**Crystals that contain caesium: formation energy and net spin moment per atom**

We calculated the formation energy and net spin moment per atom of 17 crystals that contain caesium. The method was PBEsol, and the program was Quantum ESPRESSO. The column for mean atomic mass needs no calculation. The formula of each crystal determines it.

```
crystal       structure  formation energy (eV/atom)  mean atomic mass (u)  net moment per atom (μB)
Cs2MnS2            Ibam                     −0.9851                 76.98                      1.00
Cs2CrS2            Ibam                     −0.8601                 76.39                      0.80
CsMn2P2          I4/mmm                     −0.5259                 60.95                      0.71
CsLaTaFeO6        F-43m                     −2.3860                 60.46                      0.50
Cs2MnTlF6         Fm-3m                     −2.4926                 63.91                      0.40
CsNiCl3        P6_3/mmc                     −1.2615                 59.59                      0.40
CsMnCl3             R3m                     −1.5496                 58.84                      0.33
CsKMnF6           F-43m                     −2.7674                 37.88                      0.33
Cs2MnH3F3          Fmm2                     −1.4709                 42.31                      0.33
CsNaMnF6          F-43m                     −2.6672                 36.09                      0.33
Cs2MnHF5           I4mm                     −2.3372                 46.31                      0.33
Cs2VPbBr6         Fm-3m                     −1.3708                100.34                      0.30
CsNaNiF4           I4mm                     −2.2232                 41.51                      0.29
Cs2CoCuF6         Fm-3m                     −2.0776                 50.23                      0.28
CsLiMn3O6            C2                     −1.6946                 36.42                      0.27
Cs4MnAs2Cl12       R-3m                     −1.4396                 61.15                      0.26
Cs4VGaAs4          I222                     −0.4648                 95.20                      0.01
```

No clear trend links the net spin moment per atom to the mean atomic mass here.